For 6 crystals of three elements, the table gives the mean nearest-neighbour distances as obtained from PET-OMAD-S calculations carried out with UPET. Unlike the other columns, the mean atomic mass needs no calculation. It is fixed by the formula alone.

```
crystal,structure,mean atomic mass (u),mean nearest-neighbour distance (Å)
Ge3Pb5C2,I-4m2,127.8,2.5322
TiRuSi,Pnma,59.0,2.4728
Zn4SeS3,Cm,54.6,2.3341
Li2HfO3,C2/m,40.1,1.9732
Ga3AlN4,P-43m,36.5,1.9158
LaB2C2,P4/mbm,36.9,1.7906
```

- Of the crystals listed, Ge3Pb5C2 has the largest mean nearest-neighbour distance, 2.5322 Å, and LaB2C2 the smallest, 1.7906 Å.
- If the crystals are compared in pairs, the one with the higher mean atomic mass mostly has the larger mean nearest-neighbour distance too.
- LaB2C2 and Ga3AlN4 show that the rule can fail. The mean atomic mass is higher for LaB2C2 (36.9 u) than for Ga3AlN4 (36.5 u), whereas the mean nearest-neighbour distance is smaller for LaB2C2 (1.7906 Å) than for Ga3AlN4 (1.9158 Å).